Listed below are the density and lattice parameter c of 6 crystals of the CdI2 type that contain molybdenum. All values are calculated, with r2SCAN as the method and the unnamed code as the program.

| crystal | density (g/cm³) | c (Å) |
|---|---|---|
| Mo2C | 9.037 | 4.645 |
| TiMo2 | 8.442 | 2.806 |
| TaMo2 | 12.658 | 2.799 |
| NbMo2 | 9.666 | 2.790 |
| W2Mo | 16.221 | 2.740 |
| WMo2 | 13.223 | 2.734 |

The table shows a tendency for the lattice parameter c to decrease as the density increases, though not without exceptions. Mo2C and TiMo2 form an exception: the higher density belongs to Mo2C (9.037 g/cm³, compared with 8.442 g/cm³), whereas its lattice parameter c (4.645 Å) is larger than that of TiMo2 (2.806 Å). Among all entries, the density is highest for W2Mo, with 16.221 g/cm³, and lowest for TiMo2, with 8.442 g/cm³.